## Maximum atomic spin moment and work function across films with (100) faces

We now look at 8 films with (100) faces. Their maximum atomic spin moment and work function, as given below, come from r2SCAN calculations carried out in the unnamed plane-wave code. The crystal structures were not relaxed with the same method. That step had already been done with PBEsol.

| crystal | crystal structure | film | max. spin moment of an atom (μB) | work function (eV) |
|---|---|---|---|---|
| Mn2PtRuP2(100) | Pmn2_1 | 3.6 Å | 3.94 | 4.496 |
| Mg3Fe3Cl2F10(100) | – | 10 Å, Cl at the surface | 3.52 | 5.933 |
| FeNi(100) | C2 | 8.1 Å | 3.09 | 5.005 |
| Mn5Fe3Os2B10(100) | – | 7 Å, Os at the surface | 2.91 | 4.888 |
| CoRh(100) | – | 8 Å, Co at the surface | 2.20 | 5.038 |
| TiVO4(100) | P-42_1m | 6.8 Å | 1.24 | 5.514 |
| VO2(100) | P4_2/mnm | 11.3 Å | 1.06 | 5.973 |
| Ni5Pd(100) | C2/m | 3.8 Å | 0.93 | 4.218 |

For this set of crystals, the work function and the maximum atomic spin moment vary without any clear link between them. Although Mg3Fe3Cl2F10(100) and VO2(100) share nearly the same work function, 5.933 eV and 5.973 eV, they differ clearly in maximum atomic spin moment, which is 3.52 μB for Mg3Fe3Cl2F10(100) and 1.06 μB for VO2(100). The largest work function in the table belongs to VO2(100) (5.973 eV). The smallest work function belongs to Ni5Pd(100) (4.218 eV).